## Calculated Debye temperature and c-axis lattice thermal conductivity at 300 K of crystals that contain silicon

Each row of the table is one of 10 crystals that contain silicon. The columns give the Debye temperature and c-axis lattice thermal conductivity at 300 K from PBEsol calculations. Quantum ESPRESSO 7.5 was used for all of them.

```
crystal            elastic Debye temperature (K)  c-axis lattice thermal conductivity at 300 K (W/(m K))
MgSiO3 (R-3c)                             648.45                                                     3.9
CaSiO3 (R-3c)                             489.56                                                     4.8
CaLi2SiO4 (I-42m)                         661.72                                                     5.2
SiO2 (I-42d)                              478.15                                                     8.9
TiSiO4 (I-4m2)                            763.71                                                    20.9
ZrSiC2 (P3m1)                             484.78                                                    22.3
TiSi2C3 (I-4m2)                           724.23                                                    51.0
SiO2 (I4_1/amd)                          1029.06                                                    81.8
SiC (P6_3mc)                             1143.47                                                   266.3
SiC (wurtzite)                           1138.96                                                   442.9
```

A higher Debye temperature usually means a higher c-axis lattice thermal conductivity at 300 K in this table. The link is a tendency, not an exact one. One exception is MgSiO3 against SiO2 (I-42d). MgSiO3 has the higher Debye temperature (648.45 K against 478.15 K). Yet its c-axis lattice thermal conductivity at 300 K is lower: 3.9 W/(m K) against 8.9 W/(m K). Likewise, compare CaLi2SiO4 with ZrSiC2. The Debye temperature of CaLi2SiO4 is 661.72 K, and that of ZrSiC2 is 484.78 K. The higher Debye temperature belongs to CaLi2SiO4. The c-axis lattice thermal conductivity at 300 K of CaLi2SiO4 is nevertheless lower, with 5.2 W/(m K) against 22.3 W/(m K).